Change in volume per atom, maximum gap near the Fermi level and substitution energy of oxygen-doped crystals

Below are change in volume per atom, maximum gap near the Fermi level and substitution energy of 15 oxygen-doped crystals. All values were calculated in VASP with PBEsol.

\begin{tabular}{lrrrrr}
\hline
crystal & crystal structure & defect & change in volume (\%) & max. gap near the Fermi level (eV) & substitution energy (eV) \\
\hline
NaF & rock salt & O-doped, cell of 32 atoms & 0.80 & 4.63 & 4.6 \\
BN & zinc blende & O-doped, cell of 54 atoms & 0.34 & 4.17 & 2.1 \\
CuCSN & P6\_3mc & O-doped, cell of 32 atoms & -0.30 & 1.37 & 0.4 \\
AlN & P6\_3/mmc & O-doped, cell of 48 atoms & 0.79 & 3.15 & 0.3 \\
Pb2TeS & R-3m & O-doped, cell of 28 atoms & -0.88 & 0.45 & -0.4 \\
AlGa5N6 & Cm & O-doped, cell of 36 atoms & 1.22 & 1.93 & -0.6 \\
GaAlN2 & P-4m2 & O-doped, cell of 32 atoms & 0.88 & 2.46 & -0.6 \\
AlBN2 & Pm & O-doped, cell of 32 atoms & 2.79 & 1.56 & -1.2 \\
AlGa2InP4 & P-4m2 & O-doped, cell of 32 atoms & -2.34 & 0.30 & -1.4 \\
Sc2InN3 & P-3m1 & O-doped, cell of 24 atoms & -0.10 & 0.98 & -2.5 \\
ScInN2 & P4/mmm & O-doped, cell of 32 atoms & 0.09 & 0.39 & -2.5 \\
Sc3Ga2N5 & C2/m & O-doped, cell of 30 atoms & -0.07 & 0.85 & -2.6 \\
ScIn3N4 & P-43m & O-doped, cell of 32 atoms & 0.65 & 0.92 & -2.6 \\
YSc2InN4 & I4/mmm & O-doped, cell of 32 atoms & -0.24 & 0.60 & -2.7 \\
Sc5InN6 & P-3m1 & O-doped, cell of 36 atoms & -0.23 & 0.38 & -2.9 \\
\hline
\end{tabular}

Change in volume per atom and maximum gap near the Fermi level tend to rise together. O-doped ScInN2 is an exception: its change in volume per atom is larger than that of O-doped CuCSN (0.09 % against −0.30 %), yet its maximum gap near the Fermi level is smaller (0.39 eV against 1.37 eV). Each defect is neutral, and its energy assumes exchange of atoms with the pure elements.